For 8 crystals of space group P3m1 that contain carbon, the following table gives the formation energy, density and lattice parameter a. These values come from calculations with r2SCAN, carried out in the unnamed code.

```
crystal     formation energy (eV/atom)  density (g/cm³)  a (Å)
TaW3CN3                        -0.4323           15.761  2.870
HfTa2CN2                       -1.1511           14.415  3.161
Ta3Nb3C4                       -0.4590           10.819  3.160
NbMo2CN2                       -0.6029            8.592  2.917
HfTi2CN2                       -1.6402            8.304  3.102
ZrMoC2                         -0.1268            6.611  3.676
Hf2Si4Ge5C                      0.3583            6.162  3.379
GeSnCO                          0.1517            5.907  3.684
```

- GeSnCO stands out with a lattice parameter a of 3.684 Å, the largest in the table, while the lattice parameter a of TaW3CN3, at 2.870 Å, is the smallest.
- On the whole, the density and the lattice parameter a move in opposite directions: where the density is higher, the lattice parameter a is mostly smaller, with some exceptions.
- Compare HfTa2CN2 with NbMo2CN2: HfTa2CN2 has the higher density, 14.415 g/cm³ against 8.592 g/cm³, while its lattice parameter a of 3.161 Å is larger than the 2.917 Å of NbMo2CN2.